Each row gives surface energy and mean nearest-neighbour distance for one of 10 films with (010) faces that contain arsenic. The values come from SevenNet-0 calculations in SevenNet.

| crystal | crystal structure | film | surface energy (J/m²) | mean nearest-neighbour distance (Å) |
|---|---|---|---|---|
| Al4GaAs5(010) | Imm2 | 10.1 Å | 0.601 | 2.4458 |
| CuAsS(010) | Pnma | 3.8 Å | 0.263 | 2.2181 |
| Al2Ga2AsN3(010) | Cm | 5.1 Å | 0.530 | 1.9476 |
| Ga4Sb3As(010) | Cm | 6.4 Å | 0.382 | 2.5584 |
| Al2Ga3Sb4As(010) | Cm | 8.6 Å | 0.408 | 2.5820 |
| Co2SbAs(010) | Cm | 16.4 Å | 0.904 | 2.3622 |
| ZnAsS(010) | Pnma | 5.5 Å | 0.287 | 2.3254 |
| GaIn4As4P(010) | Imm2 | 8.4 Å | 0.431 | 2.5809 |
| AlGa2AsP2(010) | Cm | 7.8 Å | 0.690 | 2.3605 |
| CoNiAs2(010) | Pnnm | 12.5 Å | 0.724 | 2.3306 |

Of all crystals listed, Co2SbAs(010) has the highest surface energy (0.904 J/m²) and CuAsS(010) the lowest (0.263 J/m²). For these crystals, the surface energy and the mean nearest-neighbour distance appear unrelated.